The table that follows reports the mean nearest-neighbour distance and surface energy of 7 films with (110) faces, each calculated with CHGNet 0.3.0 in the chgnet package.

```
crystal       crystal structure    film  mean nearest-neighbour distance (Å)  surface energy (J/m²)
CaHg(110)             CsCl type  10.5 Å                                3.247                    0.3
Sn(110)                     fcc   8.4 Å                                3.181                    0.2
PbS(110)              rock salt   8.5 Å                                2.784                    0.2
MnRh2Ge(110)            Heusler   6.4 Å                                2.568                    0.8
FeRu(110)             CsCl type   8.4 Å                                2.482                    1.1
Fe(110)                     bcc   4.0 Å                                2.451                    1.3
HfO2(110)              I4_1/amd   4.2 Å                                1.962                    1.7
```

The largest mean nearest-neighbour distance in the table belongs to CaHg(110) (3.247 Å), and the smallest belongs to HfO2(110) (1.962 Å). Crystals with a higher surface energy tend to have a smaller mean nearest-neighbour distance. An exception is CaHg(110): its surface energy is higher than that of PbS(110) (0.3 J/m² against 0.2 J/m²), yet its mean nearest-neighbour distance is larger (3.247 Å against 2.784 Å).